Table of net spin moment per atom, density of states near the Fermi level and degree of spin polarisation near the Fermi level for crystals of four elements

For 7 crystals of four elements, we report the net spin moment per atom, density of states near the Fermi level and degree of spin polarisation near the Fermi level as obtained from calculations with PBE, run in VASP. Structural relaxation was done in a separate, earlier step with PBEsol, and the values here were computed on the resulting structures. The column with the mean atomic mass is taken from the formula of each crystal rather than from the calculations.

```
crystal,structure,net moment per atom (μB),DOS within 0.2 eV of the Fermi level (states/eV per atom),degree of spin polarisation (%),mean atomic mass (u)
Mn2FeCu4Pt,Pmm2,1.3,0.6,25.7,77
CoCuAgMo,F-43m,0.2,1.0,60.2,82
InCo3NiCu3,P-6m2,0.6,1.0,62.6,68
MnFeSeS,R3m,1.2,0.5,54.1,55
Y2MnCoO6,P-6m2,0.6,0.4,70.5,39
SrFeCO2,P4/mmm,0.3,0.4,1.7,37
GaFe2BiO6,R3,0.6,0.5,99.6,49
```

Of all entries, GaFe2BiO6 has the highest degree of spin polarisation near the Fermi level, at 99.6 %, while SrFeCO2 has the lowest degree of spin polarisation near the Fermi level, at 1.7 %. The degrees of spin polarisation near the Fermi level do not follow the net spin moments per atom in any clear way across this set.